Maximum gap near the Fermi level and maximum atomic spin moment of point defects in crystals that contain oxygen

The table lists the calculated maximum gap near the Fermi level and maximum atomic spin moment of 8 point defects in crystals that contain oxygen, obtained with PBE in SIESTA. Before these calculations, the structures were relaxed with PBEsol.

| crystal | crystal structure | defect | max. gap near the Fermi level (eV) | max. spin moment of an atom (μB) |
|---|---|---|---|---|
| LiInO2 | I4_1/amd | Li-on-In antisite, +1.2% biaxial strain in the (001) plane, cell of 32 atoms | 2.06 | 0.240 |
| SiO2 | P4_12_12 | B-doped, cell of 24 atoms | 5.50 | 0.241 |
| ZrO2 | Pnma | 12.5% N | 2.67 | 0.661 |
| LuAsO4 | I4_1/amd | Mo-doped, cell of 48 atoms | 3.45 | 0.679 |
| HfO2 | rutile | 25% N | 1.86 | 0.709 |
| BaSb2O6 | P-31m | Sb vacancy, cell of 26 atoms | 2.15 | 0.718 |
| Ga3InO6 | Cm | 5.56% N | 1.12 | 0.838 |
| Al2CoO4 | spinel | Co-on-Al antisite, cell of 28 atoms | 0.61 | 2.568 |

The maximum atomic spin moment broadly runs against the maximum gap near the Fermi level: crystals whose maximum gap near the Fermi level is larger mostly have a smaller maximum atomic spin moment. The tendency does not hold for Mo-doped LuAsO4 and the Li-on-In antisite in LiInO2: the maximum gap near the Fermi level of Mo-doped LuAsO4 is larger (3.45 eV against 2.06 eV), while its maximum atomic spin moment is larger (0.679 μB against 0.240 μB).